The table covers 8 crystals of 5 elements. Each row gives the longitudinal speed of sound, mean nearest-neighbour distance and Poisson's ratio as calculated with r2SCAN in the unnamed code.

| crystal | structure | longitudinal speed of sound (km/s) | mean nearest-neighbour distance (Å) | Poisson's ratio |
|---|---|---|---|---|
| Sr3ZrTiRuO9 | P3m1 | 7.398 | 2.127 | 0.276 |
| Ta2V2Si4As3P | I4mm | 6.364 | 2.545 | 0.231 |
| ZnGa2CdCu2S6 | P1 | 5.200 | 2.300 | 0.317 |
| Hf6Ta2Si2GeC | C2 | 5.072 | 2.624 | 0.217 |
| GaAg2BTeSe3 | P1 | 3.562 | 2.296 | 0.337 |
| Ba2NaCu2AgO4 | P-1 | 3.453 | 2.039 | 0.356 |
| Li2In4Bi2SeS3 | C2 | 3.285 | 2.566 | 0.309 |
| CdAg2SnTe3S | Cc | 3.235 | 2.622 | 0.358 |

The extremes of the Poisson's ratio are CdAg2SnTe3S at 0.358 and Hf6Ta2Si2GeC at 0.217. There is a tendency for the Poisson's ratio to be lower where the longitudinal speed of sound is higher.

The trend breaks for Sr3ZrTiRuO9 and Hf6Ta2Si2GeC. Although Sr3ZrTiRuO9 has the higher longitudinal speed of sound of the two (7.398 km/s and 5.072 km/s), its Poisson's ratio is higher, at 0.276 against 0.217. Averaged over the 3 entries that contain silver, the Poisson's ratio is 0.350. The remaining crystals average 0.270.